In the following table, 9 crystals of three elements are compared by their volume per atom and net spin moment per atom, as calculated with PBEsol+U in VASP. No calculation is involved in the mean atomic mass, which is obtained from the formula of each crystal.

| crystal | structure | mean atomic mass (u) | volume per atom (Å³) | net moment per atom (μB) |
|---|---|---|---|---|
| CsNiCl3 | P6_3/mmc | 60 | 25.66 | 0.4 |
| Cr2CdSe4 | spinel | 76 | 22.53 | 0.9 |
| YTiSi | P4/nmm | 55 | 19.96 | 0.0 |
| VAlS3 | R32 | 35 | 17.40 | 0.4 |
| NiPtF6 | R-3 | 46 | 11.86 | 0.2 |
| SrTi3O6 | P4/mmm | 33 | 11.76 | 0.2 |
| MgCoF4 | Cmmm | 27 | 11.19 | 0.5 |
| VSnO4 | Cmmm | 39 | 11.05 | 0.2 |
| MnCO3 | R-3c | 23 | 10.25 | 1.0 |

Values of the volume per atom extend from 25.66 Å³ in the case of CsNiCl3 to 10.25 Å³ in the case of MnCO3. In most cases, a crystal with a higher mean atomic mass than another also has the larger volume per atom of the two. Against this tendency, the volume per atom of VSnO4 is smaller than that of SrTi3O6, 11.05 Å³ as opposed to 11.76 Å³, even though VSnO4 has the higher mean atomic mass of the two (39 u as opposed to 33 u). For the 3 crystals that contain oxygen, the mean volume per atom comes to 11.02 Å³, whereas the other crystals average 18.10 Å³.